The table below lists elastic constant C13 and volume per atom for 14 crystals of space group R3, all calculated with SevenNet-l3i5 in SevenNet.

| crystal | C13 (GPa) | volume per atom (Å³) |
|---|---|---|
| ScGaIn2O6 | 109.77 | 12.106 |
| Co3NiSi3Ge | 156.72 | 11.388 |
| LiAlSn2O6 | 74.48 | 10.932 |
| Cd2GeSnO6 | 96.11 | 11.888 |
| Cd6Se5S | 33.16 | 29.321 |
| Li2NbBiO6 | 20.36 | 12.392 |
| ScAlGaInO6 | 113.59 | 10.908 |
| Ti2CdGeO6 | 46.99 | 12.853 |
| Sc2RuBiO6 | 110.04 | 12.828 |
| Ti2RuBiO6 | 123.54 | 11.665 |
| CdSbO3 | 64.96 | 14.136 |
| TiFe2BiO6 | 89.47 | 12.194 |
| Li2NbVS6 | 30.98 | 18.617 |
| LuAlIn2O6 | 97.97 | 12.021 |

A larger volume per atom goes, on the whole, with a lower elastic constant C13. Sc2RuBiO6 runs against this tendency: its volume per atom of 12.828 Å³ is larger than that of LiAlSn2O6 (10.932 Å³), yet its elastic constant C13, 110.04 GPa, is higher than the 74.48 GPa of LiAlSn2O6. Among the 11 crystals that contain oxygen, the volume per atom averages 12.175 Å³. The remaining crystals average 19.775 Å³.

Calculations of this kind do not show whether all of these crystals can be made, and some exist only on paper.